## Fermi velocity, lattice parameter a and formation energy of crystals of the CdI2 type

We calculated the Fermi velocity, lattice parameter a and formation energy of 10 crystals of the CdI2 type with r2SCAN, using the unnamed plane-wave code. The table collects the results. The mean atomic mass is not a calculated result. It follows from the formula.

| crystal | mean Fermi velocity (×10⁵ m/s) | mean atomic mass (u) | a (Å) | formation energy (eV/atom) |
|---|---|---|---|---|
| TaRe2 | 6.376 | 184.46 | 4.4342 | -0.10 |
| W2Mo | 8.348 | 154.54 | 4.4726 | 0.00 |
| NbW2 | 8.177 | 153.53 | 4.5367 | -0.06 |
| CuPt2 | 4.899 | 151.24 | 2.7272 | -0.12 |
| RhTe2 | 6.127 | 119.37 | 3.9344 | -0.43 |
| In2Ni | 6.115 | 96.11 | 3.2153 | 0.08 |
| Cu2Rh | 3.766 | 76.67 | 2.6188 | 0.04 |
| Al2Ru | 5.887 | 51.68 | 2.8622 | -0.32 |
| Al2Co | 5.364 | 37.63 | 2.7523 | -0.17 |
| CaSi2 | 6.553 | 32.08 | 3.8815 | -0.41 |

The lattice parameter a ranges from 2.6188 Å for Cu2Rh up to 4.5367 Å for NbW2. Crystals with a larger lattice parameter a mostly have a higher Fermi velocity too.

Compare TaRe2 and CaSi2. The lattice parameter a of TaRe2 is larger, 4.4342 Å against 3.8815 Å, but its Fermi velocity is lower: 6.376 ×10⁵ m/s against 6.553 ×10⁵ m/s. Same lattice parameter a within a small margin, 4.4342 Å for TaRe2 and 4.4726 Å for W2Mo, but a clear gap in Fermi velocity: 6.376 ×10⁵ m/s and 8.348 ×10⁵ m/s.